Each row of the table is one of 10 crystals of space group R-3m, and the columns give the band gap and mean nearest-neighbour distance. All values come from calculations with PBEsol, run in VASP 6.6.1.

| crystal | band gap (eV) | mean nearest-neighbour distance (Å) |
|---|---|---|
| Zr2HfNbO8 | 0.00 | 2.1624 |
| Zr2Hf2C3N | 0.00 | 2.2786 |
| Cu2SeO | 0.00 | 2.2382 |
| BaPb3 | 0.00 | 3.3642 |
| Zn2PdPtO4 | 0.00 | 1.9438 |
| YAl2CNO | 0.26 | 1.9938 |
| LiAuBr2 | 0.78 | 2.7830 |
| KPt2Se3 | 0.86 | 2.5968 |
| HfSiO4 | 1.68 | 1.9562 |
| BaZnO2 | 2.39 | 1.9805 |

In this table, the mean nearest-neighbour distance and the band gap show no clear relation to each other. Although Zn2PdPtO4 and HfSiO4 are almost equal in mean nearest-neighbour distance (1.9438 Å against 1.9562 Å), the band gap of Zn2PdPtO4 is 0.00 eV and that of HfSiO4 is 1.68 eV. Measured band gaps are usually larger than those calculated with PBEsol. The calculations say nothing about whether all of these crystals can be made, and a few of them exist only on paper.